Computed band gaps of crystals that contain caesium

This log entry collects the band gaps of 10 crystals that contain caesium, calculated at the LAK level in VASP 6.6.1. Structures were relaxed beforehand with PBE. The mean atomic mass is not a calculated result but follows directly from the formula.

| crystal | band gap (eV) | mean atomic mass (u) |
|---|---|---|
| Cs2SiF6 (Fm-3m) | 7.6 | 45 |
| CsTlF3 (Fm-3m) | 2.6 | 79 |
| Cs2GaTlCl3F3 (R3m) | 1.6 | 70 |
| Cs2InAuCl6 (Pmn2_1) | 1.4 | 79 |
| Cs2SnI3Br3 (Fmm2) | 1.0 | 112 |
| Cs2Zn3SN2 (P6/mmm) | 0.5 | 65 |
| CsNi2Se2 (I4/mmm) | 0.0 | 82 |
| CsFeNiAs2 (I-4m2) | 0.0 | 79 |
| CsHg4As3 (P4/mmm) | 0.0 | 145 |
| CsLaBi (I4/mmm) | 0.0 | 160 |

As a rule, though with exceptions, the mean atomic mass is lower in crystals whose band gap is larger. Not every pair follows the tendency. The band gap of CsTlF3 is larger than that of Cs2Zn3SN2 (2.6 eV versus 0.5 eV), while its mean atomic mass of 79 u is higher than the 65 u of Cs2Zn3SN2. A further pair goes against the trend as well. Compared with CsFeNiAs2, Cs2SnI3Br3 has the larger band gap, 1.0 eV against 0.0 eV, but its mean atomic mass, at 112 u, is higher than the 79 u of CsFeNiAs2. Those that contain fluorine, 3 in number, average a band gap of 3.9 eV. For the other crystals the mean is 0.4 eV.